The table below gives the minimum optical phonon frequency, mean nearest-neighbour distance, effective electron mass and lattice parameter c of 6 crystals of space group C222. All values come from PBE calculations carried out in VASP 6.6.1.

<table>
<tr><th>crystal</th><th>min. optical phonon at Γ (cm⁻¹)</th><th>mean nearest-neighbour distance (Å)</th><th>electron mass (mₑ)</th><th>c (Å)</th></tr>
<tr><td>TiC2O6</td><td>−97.88</td><td>1.43</td><td>1.95</td><td>5.398</td></tr>
<tr><td>GeC2O6</td><td>−253.40</td><td>1.43</td><td>0.73</td><td>5.180</td></tr>
<tr><td>Ge2SnO6</td><td>−110.49</td><td>1.77</td><td>0.38</td><td>6.178</td></tr>
<tr><td>ZrHfGe2O8</td><td>106.93</td><td>1.95</td><td>0.56</td><td>5.453</td></tr>
<tr><td>MgZn3Cd2O6</td><td>77.57</td><td>2.04</td><td>0.12</td><td>4.796</td></tr>
<tr><td>ZrHf3O8</td><td>111.23</td><td>2.07</td><td>0.65</td><td>5.674</td></tr>
</table>

- ZrHf3O8 shows the highest minimum optical phonon frequency in the table (111.23 cm⁻¹), while GeC2O6 shows the lowest (−253.40 cm⁻¹).
- As a rule, though not without exception, the crystals with the larger mean nearest-neighbour distance also show the higher minimum optical phonon frequency.
- Ge2SnO6 and TiC2O6 depart from the trend. With a mean nearest-neighbour distance of 1.77 Å, Ge2SnO6 exceeds TiC2O6 (1.43 Å), yet the minimum optical phonon frequency of Ge2SnO6, −110.49 cm⁻¹, is lower than that of TiC2O6, −97.88 cm⁻¹.

Whenever a phonon frequency in the table is negative, it represents an imaginary frequency, and the structure in question is not stable in this form.